**Outward shift of the neighbours, maximum shift of a host atom and defect formation energy of point defects in crystals that contain indium**

Listed are 6 point defects in crystals that contain indium and their outward shift of the neighbours, maximum shift of a host atom and defect formation energy. The calculations used PBEsol and were carried out in the unnamed code.

```
crystal,crystal structure,defect,mean outward shift of neighbours (Å),max. shift of a host atom (Å),defect formation energy (eV)
Al4In3As7,R3m,"As vacancy (site 4 of 7), cell of 41 atoms",-0.187,0.962,3.4
InGaZnO4,Imma,"O vacancy (next to 2 Ga, 1 In and 1 Zn), cell of 27 atoms",-0.071,0.733,4.3
Al4In4Sb5As3,R3m,"In-on-Sb antisite (site 3 of 5), cell of 48 atoms",0.000,0.057,2.2
InFe3O6,R3,"Fe vacancy (site 2 of 3), cell of 39 atoms",0.124,0.139,1.7
Al3InSbAs2P,Amm2,"In-on-Al antisite (next to 2 As, 2 P and 2 Sb), cell of 32 atoms",0.132,0.167,0.8
GaInAs2,P3m1,"In-on-Ga antisite, cell of 36 atoms",0.133,0.133,0.1
```

Among these crystals, the O vacancy in InGaZnO4 has the highest defect formation energy (4.3 eV) and the In-on-Ga antisite in GaInAs2 the lowest defect formation energy (0.1 eV). In most pairs of crystals, the one with the larger outward shift of the neighbours has the lower defect formation energy. Not every crystal fits. The O vacancy in InGaZnO4 has the larger outward shift of the neighbours (-0.071 Å, against -0.187 Å for the As vacancy in Al4In3As7) but the higher defect formation energy (4.3 eV, against 3.4 eV).

These energies are for neutral defects. The pure elements serve as the source and sink of atoms.